For 10 crystals of space group Cm, the band gaps given here come from revPBE calculations run in Quantum ESPRESSO. Structures used here come from an earlier relaxation with PBEsol. Mean atomic masses are taken from the formulas, not from the calculations.

```
crystal       mean atomic mass (u)  band gap (eV)
ZrHfMo2N4                    64.71          0.000
SnTeSe                      108.43          0.000
In5Ag3Au2Sn2                127.42          0.000
Ga5InSb6                     99.50          0.000
AlGaIn2As4                   78.25          0.240
GaInN2                       53.14          0.568
AlGaIn2P4                    56.28          1.224
Ga5InN6                      45.62          1.363
SrHfTa2O8                    63.00          3.359
LaScTa2O8                    56.15          3.526
```

A larger band gap generally goes with a lower mean atomic mass across these crystals. Compare SrHfTa2O8 with GaInN2: the band gap is 3.359 eV against 0.568 eV, while the mean atomic mass is 63.00 u against 53.14 u, so the mean atomic mass of SrHfTa2O8 is higher despite its larger band gap.